Calculated lattice parameter a, electron mean free path at 300 K and electron–phonon coupling constant of 12 crystals of the Cu3Au type are given below. Method: r2SCAN. Program: unnamed code.

```
crystal   a (Å)  electron mean free path at 300 K (nm)  electron–phonon coupling λ
TaRu3    3.8718                                   5.01                        0.76
ScPd3    3.9738                                  15.23                        0.26
TiAl3    3.9555                                   9.36                        0.33
Al3Rh    3.8449                                  12.25                        0.30
NbIr3    3.8992                                  20.23                        0.22
HfIr3    3.9419                                   9.93                        0.35
Zr3Al    4.3760                                   4.33                        0.45
ZrAl3    4.0848                                  10.20                        0.40
Ag3Pt    4.0511                                  42.73                        0.12
Ag3Pd    4.0491                                  49.35                        0.12
HfRh3    3.9154                                   7.94                        0.37
CuMo3    3.8748                                   7.70                        0.46
```

The data show no clear dependence of electron–phonon coupling constant on lattice parameter a.